The table lists the minimum optical phonon frequency and band gap of 6 crystals of space group P3m1, calculated with LDA in Quantum ESPRESSO 7.5.

| crystal | min. optical phonon at Γ (cm⁻¹) | band gap (eV) |
|---|---|---|
| TiWCN | 197 | 0.000 |
| Al2PN | 144 | 0.000 |
| ScInN2 | 124 | 1.559 |
| YScAlN3 | 151 | 0.174 |
| YScGaN3 | 97 | 0.674 |
| CaZnSeS | -32 | 1.751 |

The minimum optical phonon frequency tends to fall as the band gap rises across the table. ScInN2 departs from this tendency: its band gap is larger than that of YScGaN3 (1.559 eV against 0.674 eV), yet its minimum optical phonon frequency is higher (124 cm⁻¹ against 97 cm⁻¹).

As a rule, band gaps obtained with LDA fall below the measured ones. Imaginary phonon frequencies are listed in the table as negative numbers. Their presence shows that the structure, as given, is not stable.